Here are calculated density, band gap and mean nearest-neighbour distance for 10 crystals of space group I-4m2. The calculations were done with r2SCAN in VASP. Mean atomic masses are not from the calculations but from the formulas.

```
crystal     density (g/cm³)  band gap (eV)  mean atomic mass (u)  mean nearest-neighbour distance (Å)
B7P2N5                3.333            1.0                    15                                 1.66
Sc2GeS4               3.346            0.5                    42                                 2.56
In2SnTe4              6.312            0.0                   123                                 2.95
HfSiGeSnO8            6.540            1.5                    44                                 1.77
Cd3Te2S               5.451            1.0                   104                                 2.71
PbBiSbTe4             6.927            0.0                   150                                 3.11
SnBi2Se4              6.899            0.0                   122                                 2.93
AlGa2PN2              4.610            0.5                    38                                 2.02
Sn4TeSeS2             5.662            0.0                    93                                 2.91
Au4NF                13.429            0.0                   137                                 2.18
```

The largest mean nearest-neighbour distance in the table belongs to PbBiSbTe4 (3.11 Å), the smallest to B7P2N5 (1.66 Å). Where the mean nearest-neighbour distance is larger, the mean atomic mass is usually higher too. Sn4TeSeS2 does not fit the trend. Compared with Au4NF, its mean nearest-neighbour distance is larger (2.91 Å against 2.18 Å), while its mean atomic mass is lower (93 u against 137 u).